# Screening results: transverse speeds of sound for crystals that contain calcium

For this screening we calculated the transverse speeds of sound of 10 crystals that contain calcium using PET-OMAD-S as implemented in UPET, and the results are collected in the table. One column, the mean atomic mass, is simply worked out from the formula rather than calculated.

| crystal | transverse speed of sound (km/s) | mean atomic mass (u) |
|---|---|---|
| CaAuAs (half-Heusler) | 1.44 | 103.99 |
| Ca2InSb (Amm2) | 2.06 | 79.18 |
| Ca4TeSe3 (Pm-3m) | 2.71 | 65.60 |
| Ca2MgPd2 (Immm) | 2.33 | 63.46 |
| CaGe2 (CdI2 type) | 2.44 | 61.78 |
| CaZn2SbN (Pmmm) | 2.70 | 61.32 |
| CaSe (rock salt) | 2.87 | 59.52 |
| CaMo2PbO8 (I-4) | 2.31 | 47.26 |
| CaZn2P2 (P-3m1) | 3.26 | 46.56 |
| CaF2 (Pnnm) | 2.96 | 26.02 |

At the top of the range, the transverse speed of sound of CaZn2P2 is highest, at 3.26 km/s. At the bottom sits CaAuAs, with 1.44 km/s. On the whole, the mean atomic mass and the transverse speed of sound run against each other: where the mean atomic mass is higher, the transverse speed of sound tends to be lower. An exception to this trend shows up with Ca4TeSe3 and CaMo2PbO8. Although Ca4TeSe3 has the higher mean atomic mass of the two (65.60 u against 47.26 u), its transverse speed of sound is higher, at 2.71 km/s against 2.31 km/s. Close in mean atomic mass (47.26 u and 46.56 u), CaMo2PbO8 and CaZn2P2 still end up well apart in transverse speed of sound (2.31 km/s and 3.26 km/s).